### Table of ionisation energy, electron affinity and minimum direct gap for single layers

Here are 9 single layers with their ionisation energy, electron affinity and minimum direct gap. Every value comes from an HSEsol calculation run in VASP. The structures themselves were not relaxed in these calculations. That step had been done earlier with PBEsol.

```json
[
  {"crystal": "SnO2", "ionisation energy (eV)": 9.710, "electron affinity (eV)": 5.41, "minimum direct gap (eV)": 4.870},
  {"crystal": "SnO", "ionisation energy (eV)": 6.079, "electron affinity (eV)": 2.79, "minimum direct gap (eV)": 3.605},
  {"crystal": "SiS2", "ionisation energy (eV)": 6.231, "electron affinity (eV)": 3.55, "minimum direct gap (eV)": 3.258},
  {"crystal": "Cu2MoS4", "ionisation energy (eV)": 6.519, "electron affinity (eV)": 4.36, "minimum direct gap (eV)": 2.628},
  {"crystal": "WSe2", "ionisation energy (eV)": 5.589, "electron affinity (eV)": 3.32, "minimum direct gap (eV)": 2.226},
  {"crystal": "MoTe2", "ionisation energy (eV)": 5.298, "electron affinity (eV)": 3.58, "minimum direct gap (eV)": 1.718},
  {"crystal": "SiSnSe2S2", "ionisation energy (eV)": 6.638, "electron affinity (eV)": 5.43, "minimum direct gap (eV)": 1.321},
  {"crystal": "BAs", "ionisation energy (eV)": 5.227, "electron affinity (eV)": 4.06, "minimum direct gap (eV)": 1.163},
  {"crystal": "TaRhS4", "ionisation energy (eV)": 6.356, "electron affinity (eV)": 5.37, "minimum direct gap (eV)": 0.987}
]
```

No crystal in the table exceeds the electron affinity of SiSnSe2S2, at 5.43 eV, and none falls below that of SnO, at 2.79 eV. Look down the table and a trend appears: crystals whose ionisation energy is higher usually have an electron affinity that is larger. SnO and BAs go against this trend. SnO has the higher ionisation energy (6.079 eV against 5.227 eV), yet its electron affinity is smaller, at 2.79 eV against 4.06 eV. The ionisation energy barely differs between Cu2MoS4 (6.519 eV) and SiSnSe2S2 (6.638 eV), but the electron affinity clearly does, at 4.36 eV and 5.43 eV.